# Calculated shear modulus, elastic constant C33 and lattice parameter a of crystals of space group P-62m that contain boron

Calculated values of shear modulus, elastic constant C33 and lattice parameter a are given below for 9 crystals of space group P-62m that contain boron. All calculations used PET-OMat-S and were run in UPET.

```
crystal,shear modulus (GPa),C33 (GPa),a (Å)
Zr6Sn2B,60.4,161.61,7.6402
Ta6Si2B,119.5,312.63,6.9258
Ti6Sn2B,67.1,168.19,7.1606
NbCoB,137.0,361.28,5.8894
Ti12Si4BC,93.6,222.31,6.7631
NbRuB,114.7,288.25,6.3306
NbMnB,173.1,446.83,6.1416
TiCrB,120.1,303.89,6.0533
Hf6Sn2B,61.9,156.66,7.6173
```

The data suggest that the shear modulus is generally higher for crystals with a higher elastic constant C33. This does not hold for every pair. Zr6Sn2B has the higher elastic constant C33 (161.61 GPa against 156.66 GPa for Hf6Sn2B), yet its shear modulus is lower: 60.4 GPa against 61.9 GPa. Where a single element is exchanged for its heavier group neighbour, the elastic constant C33 goes down at each step (Ti6Sn2B 168.19 GPa, Zr6Sn2B 161.61 GPa, Hf6Sn2B 156.66 GPa).